Computed density, volume per atom, effective electron mass and band gap for crystals that contain gallium

The following table gives calculated values for 6 crystals that contain gallium. The density, volume per atom, effective electron mass and band gap were computed with PBEsol, and all runs were performed with SIESTA 5.4.2.

| crystal | density (g/cm³) | volume per atom (Å³) | electron mass (mₑ) | band gap (eV) |
|---|---|---|---|---|
| AlGa2N3 (Imm2) | 5.2 | 11.176 | 0.2 | 2.51 |
| BaZrGa2O6 (R32) | 6.6 | 11.744 | 0.6 | 2.44 |
| GaP (zinc blende) | 4.1 | 20.528 | 0.3 | 1.54 |
| Al2GaAs3 (Imm2) | 4.1 | 23.254 | 0.1 | 1.39 |
| Ga2HgS4 (Aem2) | 5.1 | 21.874 | 0.2 | 1.16 |
| Al2GaSb3 (P3m1) | 4.6 | 29.329 | 0.1 | 0.56 |

The band gap ranges from 0.56 eV for Al2GaSb3 to 2.51 eV for AlGa2N3. The table shows a tendency for the band gap to decrease as the volume per atom increases, though not without exceptions. One departure from the trend concerns Al2GaAs3 and Ga2HgS4. With a volume per atom of 23.254 Å³, Al2GaAs3 lies above Ga2HgS4 at 21.874 Å³, but its band gap, 1.39 eV, is larger than that of Ga2HgS4, 1.16 eV. Band gaps calculated with PBEsol are usually smaller than measured ones.